## Crystals that contain lead: calculated maximum zone-centre phonon frequency without LO shift, minimum optical phonon frequency and mean nearest-neighbour distance

Consider the 6 crystals that contain lead in the table below, whose maximum zone-centre phonon frequency without LO shift, minimum optical phonon frequency and mean nearest-neighbour distance have been obtained from PET-MAD-S 1.6 calculations run in UPET. Note that the column for the mean atomic mass comes from the formula alone and not from the calculations.

```
crystal,structure,"max. phonon at Γ, no LO shift (cm⁻¹)",mean atomic mass (u),min. optical phonon at Γ (cm⁻¹),mean nearest-neighbour distance (Å)
Ba3Al2Pb2,Immm,353,125.8,37.1,3.1107
CdPb4Se5,I-4m2,178,133.6,-44.1,2.8696
Cs2Pb2I3F3,Pmm2,375,111.8,-77.9,2.8101
Zr2SiPb,Pmn2_1,344,104.4,54.7,2.7431
Zn6HgPbS8,P3m1,339,66.0,-32.7,2.3975
SnPbO3,Amm2,649,74.8,-59.9,2.1059
```

The mean nearest-neighbour distance is largest for Ba3Al2Pb2, at 3.1107 Å, and smallest for SnPbO3, at 2.1059 Å. Broadly speaking, the crystals with a higher mean atomic mass are also those with a larger mean nearest-neighbour distance, though the link is a tendency rather than a rule. CdPb4Se5 and Ba3Al2Pb2 go against this tendency. CdPb4Se5 has the higher mean atomic mass (133.6 u against 125.8 u), yet its mean nearest-neighbour distance is smaller: 2.8696 Å against 3.1107 Å. In the table of phonon frequencies, a negative entry should not be read as a frequency below zero. It is the usual way of writing an imaginary frequency, and an imaginary frequency tells us that the structure is not stable in this form.